**A computational survey of lattice parameter c and lattice parameter b in crystals of space group P1 that contain selenium**

I calculated the lattice parameter c and lattice parameter b of 11 crystals of space group P1 that contain selenium with PBE+D3(BJ) in GPAW and list the results in the table below.

\begin{tabular}{lrr}
\hline
crystal & c (Å) & b (Å) \\
\hline
Mo3Se2S4 & 6.40 & 5.53 \\
Si2Se3S & 6.26 & 5.75 \\
GaIn3Se4 & 6.11 & 6.10 \\
Ga3InSe4 & 6.15 & 6.15 \\
SeS & 6.28 & 6.21 \\
Se2S7 & 6.27 & 6.25 \\
Se5S4 & 6.37 & 6.36 \\
Se8S & 6.51 & 6.49 \\
SnSeS & 6.99 & 6.49 \\
ZrSn3Se3S5 & 7.45 & 7.43 \\
Te7Se5 & 8.34 & 8.32 \\
\hline
\end{tabular}

The lattice parameter c ranges from 6.11 Å for GaIn3Se4 to 8.34 Å for Te7Se5. In general, the lattice parameter c is larger where the lattice parameter b is larger, although the trend is not strict. Compare Ga3InSe4 and Mo3Se2S4. The lattice parameter b of Ga3InSe4 is larger (6.15 Å against 5.53 Å), but its lattice parameter c is smaller (6.15 Å against 6.40 Å), contrary to the tendency.